# Crystals that contain fluorine: band gap and effective hole mass

Below are LDA results for 8 crystals that contain fluorine. The calculations were run in CP2K and give the band gap and effective hole mass of each crystal.

| crystal | structure | band gap (eV) | hole mass (mₑ) |
|---|---|---|---|
| NaBrF | I4/mmm | 0.45 | 1.038 |
| InF | rock salt | 0.51 | 0.135 |
| ZnCd2Br4F2 | Pmmm | 1.46 | 1.011 |
| Zn2CdBr4F2 | I4/mmm | 1.47 | 0.820 |
| TlF | rock salt | 1.58 | 0.373 |
| Zn3Br4F2 | I4/mmm | 1.68 | 1.131 |
| SnF4 | I4/mmm | 3.19 | 2.994 |
| Cs2CdPbF6 | Fm-3m | 3.35 | 0.757 |

No clear trend links the band gap to the effective hole mass here. The effective hole mass of SnF4 is the largest in this set, at 2.994 mₑ. At the other end, InF has an effective hole mass of 0.135 mₑ.